## Listing of density of states near the Fermi level and work function for films with (110) faces

Runs with optB86b-vdW in VASP 6.6.1 give the density of states near the Fermi level and work function of 10 films with (110) faces shown below. These calculations use structures relaxed earlier with r2SCAN.

```
crystal	crystal structure	film	DOS within 0.2 eV of the Fermi level (states/eV per atom)	work function (eV)
NiPtRu2(110)	Pmmm	8.7 Å	1.60	5.5
VRh8(110)	I4/mmm	11.3 Å	1.35	5.1
NbWGe4(110)	C2/m	12.4 Å	0.49	4.9
Ta2NbIr(110)	Heusler	9.0 Å	0.79	4.8
ZrAu2(110)	I4/mmm	12.5 Å	0.54	4.6
LiGa2Ir(110)	Heusler	8.5 Å	0.40	4.4
SrCu2Sb2(110)	P4/nmm	4.5 Å	0.43	4.0
LiBi(110)	P4/mmm	14.2 Å	0.43	4.0
LiIn(110)	CsCl type	4.7 Å	0.33	3.6
ScS(110)	rock salt	7.3 Å	0.63	3.4
```

Sorting by density of states near the Fermi level roughly sorts by work function too: the higher the density of states near the Fermi level, the larger the work function, on the whole. Exceptions exist, among them ScS(110) and LiGa2Ir(110). The density of states near the Fermi level of ScS(110) is higher (0.63 states/eV per atom versus 0.40 states/eV per atom), while its work function is smaller (3.4 eV versus 4.4 eV). The density of states near the Fermi level ranges from 0.33 states/eV per atom for LiIn(110) to 1.60 states/eV per atom for NiPtRu2(110). The mean density of states near the Fermi level is 0.39 states/eV per atom for the 3 crystals that contain lithium and 0.83 states/eV per atom for all others.